The data set covers 11 crystals with the hcp structure. For each crystal it gives density and volume per atom, calculated with PBEsol+D3 using GPAW 26.7.0.

```
crystal,density (g/cm³),volume per atom (Å³)
Ir,23,13.8
Pt,22,14.7
Ta,17,17.7
Hf,14,21.1
Ru,13,13.0
Pb,12,28.8
Ag,11,16.1
Co,10,10.1
Zn,8,13.6
Zr,7,21.7
Ti,5,16.0
```

In this table, density and volume per atom show no clear relation. Density depends only on mean atomic mass and volume per atom. It is their ratio. In units of u and Å³, a factor of 1.6605 gives g/cm³. The density ranges from 5 g/cm³ for Ti to 23 g/cm³ for Ir.